### Overview of transverse speed of sound and density of states near the Fermi level in crystals of two elements

This table collects 11 crystals of two elements. Their transverse speed of sound and density of states near the Fermi level were calculated with SIESTA 5.4.2 at the AM05 level. No calculation was needed for the mean atomic mass, because it is set by the formula of each crystal.

| crystal | structure | transverse speed of sound (km/s) | mean atomic mass (u) | DOS within 0.2 eV of the Fermi level (states/eV per atom) |
|---|---|---|---|---|
| TiC | rock salt | 6.2 | 30 | 0.2 |
| TaGe | rock salt | 2.3 | 127 | 0.6 |
| NaHg3 | Cu3Au type | 1.3 | 156 | 0.3 |
| LiGa | Fd-3m | 2.8 | 38 | 0.2 |
| SrHg | CsCl type | 1.6 | 144 | 0.6 |
| YAu | CsCl type | 2.0 | 143 | 0.6 |
| TiO | Pm-3m | 3.5 | 32 | 0.8 |
| SrMg | CsCl type | 2.2 | 56 | 0.8 |
| NbO | Pm-3m | 4.7 | 54 | 0.4 |
| HfCu | CsCl type | 1.7 | 121 | 1.4 |
| SrCd | CsCl type | 1.8 | 100 | 0.7 |

The transverse speed of sound mostly runs against the mean atomic mass: when the mean atomic mass is higher, the transverse speed of sound is usually lower. One exception is TaGe. Its mean atomic mass is higher than that of SrCd (127 u against 100 u), yet its transverse speed of sound is higher (2.3 km/s against 1.8 km/s). Among the crystals in the table, TiC has the highest transverse speed of sound at 6.2 km/s, and NaHg3 has the lowest at 1.3 km/s.